Films with (11-20) faces and their computed electron affinity, ionisation energy and band gap

The values of electron affinity, ionisation energy and band gap below were calculated, not measured. They cover 9 films with (11-20) faces and were obtained with r2SCAN+D4 in VASP. The crystal structures were relaxed beforehand with PBE.

| crystal | crystal structure | film | electron affinity (eV) | ionisation energy (eV) | band gap (eV) |
|---|---|---|---|---|---|
| LiCl(11-20) | wurtzite | 7.9 Å | 1.305 | 7.96 | 6.66 |
| LiGaSe2(11-20) | – | 8 Å, Se at the surface | 4.324 | 6.04 | 1.72 |
| HgCdSe2(11-20) | P3m1 | 8.8 Å | 4.568 | 5.92 | 1.35 |
| MgCd2Te3(11-20) | P3m1 | 4.7 Å | 3.221 | 5.85 | 2.62 |
| Mg3ZnO4(11-20) | P3m1 | 6.6 Å | 2.891 | 5.73 | 2.84 |
| GaInAsP(11-20) | P3m1 | 6.2 Å | 4.305 | 5.62 | 1.31 |
| GaInSb2(11-20) | P3m1 | 4.5 Å | 3.725 | 5.27 | 1.55 |
| Ga2InSb2As(11-20) | P3m1 | 6.6 Å | 4.457 | 4.99 | 0.53 |
| Si3C(11-20) | P3m1 | 3.4 Å | 4.478 | 4.75 | 0.27 |

Of all entries, LiCl(11-20) has the largest band gap (6.66 eV). Si3C(11-20) has the smallest (0.27 eV). Crystals with a larger electron affinity mostly have a smaller band gap. The tendency does not hold for HgCdSe2(11-20) and Ga2InSb2As(11-20). HgCdSe2(11-20) has a larger electron affinity (4.568 eV vs. 4.457 eV). Its band gap is nonetheless larger (1.35 eV vs. 0.53 eV).